### Volume per atom and density of crystals that contain selenium

VASP was used with PBEsol to calculate volume per atom and density. The calculations cover 10 crystals that contain selenium. The table below gives the results. The column for mean atomic mass does not come from the calculations. It is derived from the formula of each crystal.

| crystal | structure | volume per atom (Å³) | density (g/cm³) | mean atomic mass (u) |
|---|---|---|---|---|
| Mg4Cd3Se3S4 | R3m | 24.96 | 3.8 | 57.11 |
| Hg6Pb2Te6SeS | R3m | 33.44 | 7.7 | 155.91 |
| SrSeO4 | F-43m | 17.34 | 3.7 | 38.43 |
| GeSeS | I2_12_12_1 | 25.14 | 4.0 | 61.22 |
| MgZn3Se4 | Cc | 23.33 | 4.8 | 67.04 |
| Hg4Te3Se | P-4m2 | 33.19 | 7.9 | 158.02 |
| ZnCr2Se4 | spinel | 20.20 | 5.7 | 69.32 |
| ZnSe | P6_3/mmc | 22.24 | 5.4 | 72.18 |
| Cd3Te2Se | P-3m1 | 25.45 | 7.3 | 111.90 |
| Mg8Se5S3 | I4/mmm | 19.15 | 3.7 | 42.84 |

The volume per atom ranges from 17.34 Å³ for SrSeO4 to 33.44 Å³ for Hg6Pb2Te6SeS. The volume per atom and the mean atomic mass mostly rise together. Where the volume per atom is larger, the mean atomic mass is usually higher too. Mg4Cd3Se3S4 and ZnCr2Se4 are an example of an exception. Although the volume per atom of Mg4Cd3Se3S4 is larger, at 24.96 Å³ against 20.20 Å³, its mean atomic mass is lower, at 57.11 u against 69.32 u. A further exception concerns GeSeS and ZnSe. Of the two, GeSeS has the larger volume per atom: 25.14 Å³ compared with 22.24 Å³. Yet the mean atomic mass of GeSeS is lower than that of ZnSe: 61.22 u compared with 72.18 u. Consider the 3 crystals that contain tellurium. Their volume per atom averages 30.69 Å³. The remaining crystals average 21.77 Å³.